**Calculated density of states near the Fermi level and lattice parameter a for crystals of the Cu3Au type that contain palladium**

This brief covers 10 crystals of the Cu3Au type that contain palladium. Their density of states near the Fermi level and lattice parameter a were calculated with r2SCAN, run in GPAW 26.7.0. The mean atomic mass is fixed by the formula and does not depend on the calculations.

```
crystal  DOS within 0.2 eV of the Fermi level (states/eV per atom)   a (Å)  mean atomic mass (u)
Cu3Pd                                                          0.3  3.6851                  74.3
V3Pd                                                           1.6  3.8189                  64.8
FePd3                                                          0.6  3.8711                  93.8
AlPd3                                                          0.7  3.8817                  86.6
Pd3Ru                                                          1.5  3.8821                 105.1
MgPd3                                                          0.9  3.9395                  85.9
HfPd3                                                          0.2  3.9880                 124.4
LuPd3                                                          0.5  4.0574                 123.6
Au3Pd                                                          0.3  4.0897                 174.3
YPd3                                                           0.4  4.0994                 102.0
```

The largest lattice parameter a belongs to YPd3 and the smallest lattice parameter a to Cu3Pd. Where the lattice parameter a is larger, the mean atomic mass is mostly higher too. For YPd3 and HfPd3 the order is different: YPd3 has the larger lattice parameter a (4.0994 Å versus 3.9880 Å), while its mean atomic mass (102.0 u) is lower than that of HfPd3 (124.4 u). MgPd3 and FePd3 also run against the tendency. The lattice parameter a of MgPd3 is larger (3.9395 Å versus 3.8711 Å), but its mean atomic mass is lower than that of FePd3 (85.9 u versus 93.8 u). A similar lattice parameter a does not mean a similar mean atomic mass. For Au3Pd and YPd3 the lattice parameter a is 4.0897 Å and 4.0994 Å, but the mean atomic mass is 174.3 u and 102.0 u.